### Effective electron mass and formation energy for a set of crystals that contain nitrogen

For 10 crystals that contain nitrogen we computed the effective electron mass and formation energy at the r2SCAN level in the unnamed code. The results are given in the following table. Unlike the other columns, the mean atomic mass is simply worked out from the formula.

\begin{tabular}{lrrrr}
\hline
crystal & structure & electron mass (mₑ) & formation energy (eV/atom) & mean atomic mass (u) \\
\hline
Sc4Al3N7 & C2/m & 0.381 & -1.7819 & 25.63 \\
Al5AsN4 & I-4 & 0.349 & -1.1931 & 26.59 \\
Al4P3N & R3m & 0.229 & -0.6993 & 26.86 \\
Al3GaInN5 & R3m & 0.264 & -1.0333 & 33.55 \\
Sc3Ga2N5 & I4/mmm & 0.298 & -1.3160 & 34.43 \\
Sc2AlIn2N5 & C2/m & 0.553 & -1.0347 & 41.66 \\
Ge2SnN4 & I-42d & 0.170 & 0.0200 & 45.71 \\
Ge3Sn3N8 & R-3m & 0.157 & 0.0691 & 49.01 \\
Sn3N4 & I-43d & 0.094 & 0.2273 & 58.88 \\
Hf2N2O & Cmc2\_1 & 0.884 & -2.2181 & 80.20 \\
\hline
\end{tabular}

There is a tendency for a larger effective electron mass to come with a lower formation energy, with some exceptions. One exception is Sc2AlIn2N5 compared with Sc3Ga2N5: Sc2AlIn2N5 has the larger effective electron mass of the two (0.553 mₑ against 0.298 mₑ), yet its formation energy is higher (-1.0347 eV/atom against -1.3160 eV/atom). Of all the crystals listed, Hf2N2O has the largest effective electron mass at 0.884 mₑ, while Sn3N4 has the smallest at 0.094 mₑ. Among the 3 crystals that contain tin, the mean effective electron mass comes to 0.140 mₑ. The other crystals reach a mean of 0.423 mₑ.